**Results for point defects in crystals that contain gallium: change in volume per atom and distance to the site's neighbours**

Using SevenNet with SevenNet-0, we obtained the change in volume per atom and distance to the site's neighbours of 7 point defects in crystals that contain gallium, listed in the table below.

```
crystal	crystal structure	defect	change in volume (%)	mean distance to neighbours (Å)
GaAl3As4	R3m	8.33% Si	-0.3	2.446
AlGa2As3	Imm2	Si-doped, cell of 30 atoms	-0.5	2.428
GaP	I-4m2	6.25% Sn, +2.4% biaxial strain in the (001) plane	1.0	2.557
Mg2Al3GaO8	C2/m	Na-doped, cell of 28 atoms	1.7	2.181
AlGaInSb3	Cm	Mg-doped, cell of 24 atoms	-0.8	2.818
AlGaCu2O4	P-3m1	Sn-doped, cell of 32 atoms	2.8	2.077
GaAu	Pnma	25% Si	-0.4	2.782
```

Sn-doped AlGaCu2O4 reaches the largest change in volume per atom in the table (2.8 %), while Mg-doped AlGaInSb3 has the smallest (-0.8 %). The table shows a tendency for the change in volume per atom to drop as the distance to the site's neighbours rises. An exception appears between GaP with 6.25% Sn (distance to the site's neighbours 2.557 Å, change in volume per atom 1.0 %) and Si-doped AlGa2As3 (distance to the site's neighbours 2.428 Å, change in volume per atom -0.5 %). The distance to the site's neighbours is larger for GaP with 6.25% Sn, but its change in volume per atom is larger.